The table lists the Young's modulus and Debye temperature of 11 crystals of four elements, calculated with MACE-MPA-0 in MACE.

```
crystal             Young's modulus (GPa)  elastic Debye temperature (K)
Mg2Cd6Se5S3 (Cm)                    39.21                            198
Li2BiSbS4 (P4/mmm)                  84.04                            319
Ga8As4P3N (R3m)                     94.36                            334
BaSc2B2O7 (R32)                     52.37                            336
Fe3NiCuPt (Pm)                     168.34                            350
ZrNbSiN (R3m)                      123.21                            367
Ta3NbN4O4 (Cm)                     173.34                            406
SrSn2PbO6 (Pmm2)                   179.04                            426
Ta2NbSi4Ge2 (C2)                   333.71                            524
Sr2HfSiO6 (Fm-3m)                  285.07                            599
ScAl2Ga5O12 (R3)                   239.44                            641
```

With some exceptions, the crystals with a higher Debye temperature are also those with a higher Young's modulus. Compared with Ta2NbSi4Ge2, ScAl2Ga5O12 has a higher Debye temperature (641 K against 524 K) and nevertheless a lower Young's modulus (239.44 GPa against 333.71 GPa). The calculations give no information on the synthesizability of all of these crystals. Several exist only as computed structures.